Computed density of states near the Fermi level, work function and surface energy for films that contain vanadium

The values in this table come from PBE calculations in Quantum ESPRESSO and cover the density of states near the Fermi level, work function and surface energy of 11 films that contain vanadium.

```
crystal,crystal structure,film,DOS within 0.2 eV of the Fermi level (states/eV per atom),work function (eV),surface energy (J/m²)
VNi2(100),Immm,5.1 Å,1.60,4.39,2.6
V3Ga(010),Cmmm,4.2 Å,1.11,4.49,1.7
TiVGe2(100),Immm,7.1 Å,1.08,4.06,1.7
VNiF(11-20),R3m,6.6 Å,0.96,3.91,1.2
YVSi2(010),Pmc2_1,10.7 Å,0.87,3.16,1.4
TaVH(010),Fdd2,4.5 Å,0.79,4.42,1.8
VWC(100),Pmn2_1,7.4 Å,0.78,4.24,3.5
TaVN2(100),Imm2,7.2 Å,0.70,4.27,3.0
TiVSi3Ge(100),C2,8.3 Å,0.63,4.28,1.7
TiVC2(10-10),R-3m,5.2 Å,0.60,4.09,3.7
VBiN2F2(010),Cmmm,15.1 Å,0.55,4.91,0.2
```

We find no clear link between the density of states near the Fermi level and the work function in this set. The largest work function belongs to VBiN2F2(010) (4.91 eV), the smallest to YVSi2(010) (3.16 eV).